**Lattice parameter a, formation energy and Young's modulus of crystals of space group Pm-3m that contain selenium from calculation**

Here you find 12 crystals of space group Pm-3m that contain selenium with their lattice parameter a, formation energy and Young's modulus, each calculated with PBE in GPAW.

```
crystal	a (Å)	formation energy (eV/atom)	Young's modulus (GPa)
Ba4TeSe3	6.79	-1.967	49.89
Ba4Se3S	6.62	-2.063	55.51
Ba4Se3O	6.49	-1.977	58.81
CaPb3Se4	6.16	-0.921	68.49
CdPb3Se4	6.10	-0.505	65.29
GePb3Se4	6.10	-0.420	72.73
ScPb3Se4	6.07	-0.676	58.25
Pb4SeS3	6.06	-0.534	71.88
Cd3PbSe4	5.85	-0.465	68.14
Ge3PbSe4	5.82	-0.242	90.87
Sc3PbSe4	5.68	-1.173	86.16
Mg3ZnSe4	5.47	-1.024	98.33
```

As the lattice parameter a rises, the Young's modulus tends to fall. The tendency breaks for CaPb3Se4 and ScPb3Se4. With 6.16 Å against 6.07 Å, the lattice parameter a of CaPb3Se4 is larger, yet its Young's modulus (68.49 GPa) is higher than that of ScPb3Se4 (58.25 GPa).

Cd3PbSe4 and Ge3PbSe4 have nearly the same lattice parameter a (5.85 Å and 5.82 Å) but clearly different Young's moduli: 68.14 GPa and 90.87 GPa. Split the table into the 3 crystals that contain barium and the rest. The mean Young's modulus is 54.74 GPa in the first group and 75.57 GPa in the second.